This table covers 9 films with (11-20) faces. For each, it gives the mean nearest-neighbour distance and surface energy, calculated with PET-OMat-S in UPET 0.3.1.

```
crystal	crystal structure	film	mean nearest-neighbour distance (Å)	surface energy (J/m²)
VGaC2(11-20)	R3m	4.9 Å	1.871	1.72
CoPt(11-20)	WC type	5.4 Å	2.523	2.17
Ga3AlAs4(11-20)	P3m1	4.0 Å	2.425	0.45
AlB2P3(11-20)	P3m1	6.8 Å	2.006	0.92
Ni2Cu5(11-20)	R-3m	5.1 Å	2.433	1.95
RuW(11-20)	R-3m	4.1 Å	2.530	2.59
BaPt(11-20)	NiAs type	12.5 Å	2.956	0.53
HfGa(11-20)	WC type	6.2 Å	2.730	1.18
Fe2TeSe(11-20)	R-3m	7.3 Å	2.471	0.12
```

No clear trend connects the mean nearest-neighbour distance with the surface energy in this set. The surface energy is highest for RuW(11-20), at 2.59 J/m², and lowest for Fe2TeSe(11-20), at 0.12 J/m². Ga3AlAs4(11-20) and Ni2Cu5(11-20) have nearly the same mean nearest-neighbour distance, 2.425 Å and 2.433 Å. Their surface energies differ clearly: 0.45 J/m² and 1.95 J/m².